We computed the distance to the site's neighbours and change in volume per atom of 13 point defects in crystals that contain tin at the rev-vdW-DF2 level in Quantum ESPRESSO, and the table gathers the values.

```
crystal,crystal structure,defect,mean distance to neighbours (Å),change in volume (%)
GeSnTeSe,Pmn2_1,"25% Bi, −3% biaxial strain in the (010) plane",2.98,-1.1
SnSe2,CdI2 type,"Hf-doped, −1% biaxial strain in the (0001) plane, cell of 27 atoms",2.70,0.4
Sn2Se3S,P2_1/m,25% In,2.74,-3.9
HfSnS4,P3m1,25% As,2.82,2.0
Si3Ge5Sn3C,P3m1,6.67% Al,2.50,0.4
TiSn2Se3S3,P3m1,12.5% Bi,2.76,1.1
WSnSe4,P-6m2,6.25% Sb,2.80,-1.1
CuSn5O6,P4mm,20% Ga,2.07,-3.3
SnCl2,Pnma,"Br-doped, cell of 24 atoms",3.02,0.8
NbSnS4,P3m1,"In-doped, cell of 24 atoms",2.62,3.4
SnSe,I4/mmm,"25% Al, +0.75% biaxial strain in the (001) plane",2.82,-4.7
SnSb2Te4,R-3m,6.25% P,2.68,-2.7
PbSnS3,R3m,"25% In, +0.8% biaxial strain in the (0001) plane",2.53,-2.7
```

Knowing the change in volume per atom of a crystal in this set says little about its distance to the site's neighbours. Looking at the distance to the site's neighbours, the largest value belongs to Br-doped SnCl2 (3.02 Å) and the smallest to CuSn5O6 with 20% Ga (2.07 Å).